The work function and density of states near the Fermi level listed here for 10 films with (110) faces are calculated values. We obtained them with PBEsol in SIESTA. Before these calculations, all structures had been relaxed with r2SCAN.

| crystal | crystal structure | film | work function (eV) | DOS within 0.2 eV of the Fermi level (states/eV per atom) |
|---|---|---|---|---|
| PdPt2(110) | I4/mmm | 5.9 Å | 5.53 | 2.06 |
| PdPt(110) | P4/mmm | 9.7 Å | 5.42 | 1.78 |
| NiCu2Ag(110) | P4mm | 3.8 Å | 4.71 | 0.97 |
| Al4Ni5Cu(110) | P4/mmm | 4.1 Å | 4.63 | 0.63 |
| TiNb2Mo3(110) | P4/mmm | 9.0 Å | 4.23 | 1.05 |
| ScInAu2(110) | Heusler | 9.5 Å | 4.02 | 0.61 |
| SrSnP(110) | P4/nmm | 9.2 Å | 3.33 | 0.24 |
| SrSi2(110) | I4_1/amd | 10.9 Å | 3.07 | 0.39 |
| ZrTiCN(110) | P4/mmm | 6.7 Å | 2.97 | 0.30 |
| YAg(110) | CsCl type | 10.1 Å | 2.83 | 0.82 |

As a rule, the work function is larger where the density of states near the Fermi level is higher. This is a tendency, not a strict law. Compare YAg(110) with SrSnP(110). Although YAg(110) has the higher density of states near the Fermi level (0.82 states/eV per atom, against 0.24 states/eV per atom), its work function of 2.83 eV is smaller than the 3.33 eV of SrSnP(110). The density of states near the Fermi level ranges from 0.24 states/eV per atom for SrSnP(110) to 2.06 states/eV per atom for PdPt2(110).